## Crystals that contain cadmium: formation energy and mean nearest-neighbour distance

Table contents: formation energy and mean nearest-neighbour distance of 17 crystals that contain cadmium, from MACE-MPA-0 calculations performed with MACE.

\begin{tabular}{lrrr}
\hline
crystal & structure & formation energy (eV/atom) & mean nearest-neighbour distance (Å) \\
\hline
MnZnCd2S4 & Cm & -0.6573 & 2.430 \\
Zn3Cd2Se4S & R3m & -0.6826 & 2.488 \\
CaCdSnH2 & P3m1 & -0.2206 & 2.038 \\
MgSc2Ga2CdO8 & Pm & -2.5787 & 2.006 \\
Cd3Pb3SeS5 & P3m1 & -0.4990 & 2.689 \\
LiCdSn & P6\_3/mmc & -0.1853 & 2.978 \\
NaGaCd2 & F-43m & -0.0522 & 3.086 \\
Cd3P2 & Pn-3m & 0.1284 & 2.717 \\
Cd7Ge & P4/mmm & 0.0633 & 3.153 \\
HfCdO3 & C2/m & -2.6326 & 2.073 \\
CdAl2O4 & R3m & -2.5316 & 1.925 \\
LaCd2SbO6 & R-3 & -1.9695 & 2.106 \\
Sr2CdGeO5 & Pmm2 & -2.0268 & 2.085 \\
Cd4SnTeS4 & R3m & -0.4326 & 2.797 \\
MgCr4CdSe8 & F-43m & -0.6480 & 2.566 \\
CdSeO4 & Pmn2\_1 & -1.0210 & 1.774 \\
Mg3Zn4CdSe8 & Pm & -0.8983 & 2.529 \\
\hline
\end{tabular}

The data show a general trend of mean nearest-neighbour distance rising with formation energy. Compared with Mg3Zn4CdSe8, CaCdSnH2 has a higher formation energy (-0.2206 eV/atom against -0.8983 eV/atom), while its mean nearest-neighbour distance is smaller (2.038 Å against 2.529 Å).

The formation energy ranges from -2.6326 eV/atom for HfCdO3 to 0.1284 eV/atom for Cd3P2. The 6 crystals that contain oxygen have a mean formation energy of -2.1267 eV/atom, against -0.3713 eV/atom for the remainder.